Shear modulus, formation energy, minimum optical phonon frequency and Poisson's ratio for crystals of two elements

This table lists shear modulus, formation energy, minimum optical phonon frequency and Poisson's ratio for 7 crystals of two elements. All values were calculated with SevenNet-0 in SevenNet 0.13.0.

| crystal | shear modulus (GPa) | formation energy (eV/atom) | min. optical phonon at Γ (cm⁻¹) | Poisson's ratio |
|---|---|---|---|---|
| Si9Ge (I-4) | 46 | -0.0042 | 147.3 | 0.280 |
| NbN (NiAs type) | 140 | -1.0048 | 111.9 | 0.298 |
| CoCu (WC type) | 48 | 0.1361 | 105.9 | 0.349 |
| FeCo3 (P2/m) | 81 | 0.0118 | 98.3 | 0.177 |
| Fe3Pt (Cu3Au type) | 29 | -0.1477 | 78.2 | 0.412 |
| ZnSe (wurtzite) | 23 | -0.7204 | 57.2 | 0.326 |
| KP2 (cubic Laves) | 27 | 0.0524 | -474.6 | 0.364 |

The shear modulus ranges from 23 GPa for ZnSe to 140 GPa for NbN. Where the shear modulus is higher, the minimum optical phonon frequency is usually higher too. FeCo3 and Si9Ge are one exception to this. The shear modulus of FeCo3 is higher (81 GPa against 46 GPa). Its minimum optical phonon frequency is lower (98.3 cm⁻¹ against 147.3 cm⁻¹). In the phonon table, imaginary frequencies are listed with a minus sign. Any entry of this kind means the structure is not stable in this form.